We consider 8 crystals that contain sulfur. For each of them, shear modulus, Debye temperature and mean nearest-neighbour distance were calculated with PET-OMat-S, using UPET 0.3.1.

```json
[
  {"crystal": "Ba2SeS (P4/mmm)", "shear modulus (GPa)": 22.26, "elastic Debye temperature (K)": 223.51, "mean nearest-neighbour distance (Å)": 3.288},
  {"crystal": "Sn3PbSe3S (P4/mmm)", "shear modulus (GPa)": 22.81, "elastic Debye temperature (K)": 209.90, "mean nearest-neighbour distance (Å)": 3.023},
  {"crystal": "ZnHg2Te2S (P3m1)", "shear modulus (GPa)": 11.08, "elastic Debye temperature (K)": 137.20, "mean nearest-neighbour distance (Å)": 2.680},
  {"crystal": "AlGa2In3Te4S4 (Pm)", "shear modulus (GPa)": 6.27, "elastic Debye temperature (K)": 126.09, "mean nearest-neighbour distance (Å)": 2.590},
  {"crystal": "AlGaInTe2S2 (Pm)", "shear modulus (GPa)": 9.00, "elastic Debye temperature (K)": 155.62, "mean nearest-neighbour distance (Å)": 2.536},
  {"crystal": "Ni2SeS (P-3m1)", "shear modulus (GPa)": 14.94, "elastic Debye temperature (K)": 209.76, "mean nearest-neighbour distance (Å)": 2.429},
  {"crystal": "MgZn2Cd2S5 (R3m)", "shear modulus (GPa)": 22.46, "elastic Debye temperature (K)": 281.86, "mean nearest-neighbour distance (Å)": 2.424},
  {"crystal": "W2SO9 (Cmmm)", "shear modulus (GPa)": 121.52, "elastic Debye temperature (K)": 645.47, "mean nearest-neighbour distance (Å)": 1.789}
]
```

The highest shear modulus in the table belongs to W2SO9, at 121.52 GPa. The lowest belongs to AlGa2In3Te4S4, at 6.27 GPa. The shear modulus and the Debye temperature go roughly hand in hand here. A higher shear modulus generally comes with a higher Debye temperature. Sn3PbSe3S and Ba2SeS run against this tendency. Although Sn3PbSe3S has the higher shear modulus (22.81 GPa, compared with 22.26 GPa for Ba2SeS), its Debye temperature of 209.90 K is lower than the 223.51 K of Ba2SeS. Consider only the 3 crystals that contain tellurium. Their mean shear modulus comes to 8.78 GPa. The remaining crystals give a mean of 40.80 GPa.